MACE calculations at the MACE-MPA-0 level gave the surface energy and mean nearest-neighbour distance of the 12 films with (010) faces listed here.

| crystal | crystal structure | film | surface energy (J/m²) | mean nearest-neighbour distance (Å) |
|---|---|---|---|---|
| KCSN(010) | Pbcm | 6.6 Å | 0.18 | 1.7089 |
| TiMo3N2(010) | Imm2 | 4.2 Å | 1.96 | 2.0961 |
| ScAlInN3(010) | Imm2 | 6.7 Å | 0.88 | 2.1366 |
| Zr2VCN2(010) | Imm2 | 6.7 Å | 1.60 | 2.1631 |
| YScInN3(010) | Imm2 | 7.1 Å | 1.00 | 2.2944 |
| ZnCdHg2S4(010) | Cm | 4.1 Å | 0.18 | 2.4004 |
| FeTe2(010) | Pnnm | 15.6 Å | 0.54 | 2.4970 |
| CuTe2Br(010) | P2_1/c | 7.2 Å | 0.18 | 2.4984 |
| NiCu4Ag(010) | Cm | 7.4 Å | 1.32 | 2.5191 |
| Ti5Nb(010) | Cm | 5.7 Å | 1.80 | 2.6796 |
| WMo(010) | Cmmm | 6.8 Å | 3.05 | 2.7210 |
| In3Ag2Au3Pd4(010) | Imm2 | 18.9 Å | 0.96 | 2.8431 |

The largest mean nearest-neighbour distance belongs to In3Ag2Au3Pd4(010), the smallest to KCSN(010). Knowing the surface energy of a crystal in this table says little about its mean nearest-neighbour distance.